## Crystals that contain oxygen: calculated band gaps

We report the band gaps of 11 crystals that contain oxygen, calculated at the PBE0 level with the unnamed plane-wave code. The calculations employ structures relaxed in advance with LDA. The mean atomic mass requires no calculation, as it is fixed by the chemical formula.

| crystal | structure | band gap (eV) | mean atomic mass (u) |
|---|---|---|---|
| SnO2 | P4_2/mnm | 3.80 | 50.2 |
| SrCaTi4Pb2O12 | I4/mmm | 4.00 | 46.3 |
| Ta3NbO10 | Pm | 4.18 | 56.8 |
| Ti2SnPb3O9 | Cm | 4.28 | 65.3 |
| Na2Li2TaNb3O12 | R3 | 5.44 | 35.6 |
| NaLiTaNbO6 | R3 | 5.51 | 40.0 |
| Na2Li2Ta3NbO12 | R3 | 5.62 | 44.4 |
| NaLiTa2O6 | R3 | 5.84 | 48.8 |
| YSc3O6 | R3 | 7.04 | 32.0 |
| YScAl2O6 | R3 | 7.14 | 28.4 |
| YAl3O6 | R3 | 7.79 | 26.6 |

Of the crystals considered, YAl3O6 has the largest band gap, at 7.79 eV, whereas SnO2 has the smallest, at 3.80 eV. On the whole, the data show an inverse tendency, with a smaller band gap mostly found alongside a higher mean atomic mass. One exception is NaLiTa2O6 relative to Na2Li2TaNb3O12. The mean atomic mass is 48.8 u for NaLiTa2O6 and 35.6 u for Na2Li2TaNb3O12, but the band gap of NaLiTa2O6, 5.84 eV, is larger than the 5.44 eV of Na2Li2TaNb3O12. The 3 crystals that contain yttrium have a mean band gap of 7.32 eV, compared with 4.83 eV for the remainder.

Calculations of this kind do not establish whether all of these crystals can be synthesised, and some exist only on paper.